The mean nearest-neighbour distance and surface energy of 8 films with (100) faces were calculated with LAMMPS at the MEAM level and are collected in the table.

```
crystal	crystal structure	film	mean nearest-neighbour distance (Å)	surface energy (J/m²)
PtMo(100)	Pmma	11.2 Å	2.6879	2.29
VPt3(100)	I4/mmm	7.7 Å	2.6719	2.59
VPd3(100)	I4/mmm	3.8 Å	2.6347	2.16
VPt2(100)	Immm	9.6 Å	2.6138	2.75
Cu5Pt(100)	C2/m	15.7 Å	2.5503	1.26
Ni4Pt3(100)	C2/m	16.0 Å	2.5414	2.04
CoCu4(100)	C2/m	10.9 Å	2.5079	1.44
Ni4Pd(100)	C2/m	10.8 Å	2.4815	1.79
```

At the top end, VPt2(100) reaches a surface energy of 2.75 J/m², and at the bottom end Cu5Pt(100) has 1.26 J/m². On the whole, the mean nearest-neighbour distance is larger where the surface energy is higher. One exception is VPt2(100), whose surface energy of 2.75 J/m² is higher than the 2.29 J/m² of PtMo(100), whilst its mean nearest-neighbour distance, 2.6138 Å, is smaller than 2.6879 Å. The mean surface energy is 2.50 J/m² for the 3 crystals that contain vanadium and 1.76 J/m² for the others.